Calculations with r2SCAN in VASP yield the density and mean nearest-neighbour distance for 15 crystals of space group Pmm2 that contain ruthenium. These values make up the table. The mean atomic mass in the table comes from the chemical formula, not from the calculations.

| crystal | mean atomic mass (u) | density (g/cm³) | mean nearest-neighbour distance (Å) |
|---|---|---|---|
| PtRuW2 | 166.0 | 18.35 | 2.734 |
| Ru5Mo3 | 99.2 | 11.49 | 2.679 |
| CuRuWMo | 111.1 | 12.97 | 2.674 |
| IrRu3 | 123.9 | 14.98 | 2.656 |
| NiRuWMo | 109.9 | 13.09 | 2.649 |
| RhRu3 | 101.5 | 12.41 | 2.647 |
| Ti2TaNbCu2Ru2 | 87.4 | 9.72 | 2.646 |
| PtRu11 | 108.9 | 13.21 | 2.630 |
| Ni3Pd2PtRu2 | 98.3 | 12.52 | 2.594 |
| CoRu3 | 90.5 | 11.67 | 2.586 |
| CuRu3 | 91.7 | 11.57 | 2.582 |
| TaNbCo5Ru | 83.7 | 11.39 | 2.554 |
| Al4NiRhRu2 | 59.0 | 7.59 | 2.523 |
| Co6PdRu | 70.1 | 9.86 | 2.432 |
| TiRuMo2CN | 61.1 | 8.54 | 2.064 |

Of all crystals in the table, PtRuW2 has the largest mean nearest-neighbour distance, at 2.734 Å. The smallest mean nearest-neighbour distance belongs to TiRuMo2CN, at 2.064 Å. Crystals with a larger mean nearest-neighbour distance tend to have a higher mean atomic mass as well.

The tendency does not hold for Ru5Mo3 and NiRuWMo. Although the mean nearest-neighbour distance is larger for Ru5Mo3, at 2.679 Å compared with 2.649 Å, its mean atomic mass of 99.2 u is lower than the 109.9 u of NiRuWMo. A further exception appears when Ti2TaNbCu2Ru2 is compared with Ni3Pd2PtRu2. Here Ti2TaNbCu2Ru2 shows the larger mean nearest-neighbour distance (2.646 Å against 2.594 Å). Yet its mean atomic mass of 87.4 u is lower than the 98.3 u found for Ni3Pd2PtRu2. Down the group, the mean nearest-neighbour distance increases without interruption: CoRu3 2.586 Å, RhRu3 2.647 Å, IrRu3 2.656 Å.